Computed volume per atom and density of selected crystals of three elements

The following values of the volume per atom and density refer to 10 crystals of three elements and were obtained from PBE calculations performed with VASP. The mean atomic mass in the table is not a result of the calculations but follows directly from the chemical formula.

```
crystal    structure  volume per atom (Å³)  density (g/cm³)  mean atomic mass (u)
TaAg2Br6       Fm-3m                  30.5             5.30                    97
Nb3WC4            P1                  11.1             9.59                    64
Cu6Au9Ru5         P1                  15.3            14.46                   133
Zn2BeSe3          Cm                  21.4             4.87                    63
CsV3Ag         Pm-3m                  29.1             4.49                    79
CaSi2S2       I4/mmm                  20.6             2.59                    32
LuPdO2        P6/mmm                  16.6             7.86                    78
Ga2GeO        P4/mmm                  15.8             6.01                    57
MnCo2N2        P-3m1                   8.8             7.61                    40
BaCd3Se4        Cmmm                  33.4             4.91                    99
```

- Of all entries, the volume per atom is largest for BaCd3Se4 and smallest for MnCo2N2, the values being 33.4 Å³ and 8.8 Å³ respectively.
- For most pairs of crystals in the table, the one with the higher density has the smaller volume per atom.
- An exception is TaAg2Br6 compared with CaSi2S2: its density is higher, 5.30 g/cm³ against 2.59 g/cm³, yet its volume per atom, 30.5 Å³, is larger than the 20.6 Å³ of CaSi2S2.
- TaAg2Br6 takes up more volume per atom than CaSi2S2 and is nevertheless denser. The explanation lies in the heavier atoms of TaAg2Br6, with a mean atomic mass of 97 u compared with 32 u.
- Although the density of Zn2BeSe3 (4.87 g/cm³) is close to that of BaCd3Se4 (4.91 g/cm³), their volume per atom values, 21.4 Å³ and 33.4 Å³, are distinctly different.

The volumes obtained with PBE typically exceed measured ones by a small amount. The densities are correspondingly slightly too low.